Point defects in crystals that contain tin: maximum shift of a host atom, outward shift of the neighbours and defect formation energy

This table contains 7 point defects in crystals that contain tin with their maximum shift of a host atom, outward shift of the neighbours and defect formation energy, calculated with PET-OMat-S+D3(BJ) in UPET 0.3.1.

| crystal | crystal structure | defect | max. shift of a host atom (Å) | mean outward shift of neighbours (Å) | defect formation energy (eV) |
|---|---|---|---|---|---|
| Hf2Sn2Se5S3 | Pm | S vacancy (site 3 of 3), cell of 23 atoms | 0.4 | 0.09 | 1.9 |
| Hf2SnS6 | P-3m1 | Sn-on-S antisite (site 3 of 3), cell of 36 atoms | 0.1 | 0.11 | 3.8 |
| ZrSnSeS3 | P3m1 | S vacancy (site 1 of 3), cell of 23 atoms | 0.6 | 0.02 | 1.9 |
| HfSn3S8 | Cm | S vacancy (site 8 of 8), cell of 23 atoms | 0.7 | 0.01 | 1.8 |
| Si5SnC6 | P3m1 | C vacancy (site 3 of 6), cell of 47 atoms | 0.1 | 0.03 | 3.7 |
| TiSnSeS3 | P3m1 | S vacancy (site 2 of 3), +1.6% biaxial strain in the (0001) plane, cell of 23 atoms | 0.3 | 0.33 | 2.8 |
| Ge5SnN8 | Pm | N vacancy (site 5 of 8), cell of 27 atoms | 0.2 | -0.10 | 1.0 |

Outward shift of the neighbours ranges from -0.10 Å for the N vacancy in Ge5SnN8 to 0.33 Å for the S vacancy in TiSnSeS3. In most cases, the higher the defect formation energy, the larger the outward shift of the neighbours. The tendency does not hold for the Sn-on-S antisite in Hf2SnS6 compared with the S vacancy in TiSnSeS3. Although the Sn-on-S antisite in Hf2SnS6 has the higher defect formation energy (3.8 eV, against 2.8 eV for the S vacancy in TiSnSeS3), its outward shift of the neighbours of 0.11 Å is smaller than the 0.33 Å of the S vacancy in TiSnSeS3. For the 3 entries that contain selenium, the mean outward shift of the neighbours is 0.15 Å. It is 0.01 Å for all other entries. All defects are neutral, and defect energies are given relative to the pure elements as the source and sink of atoms.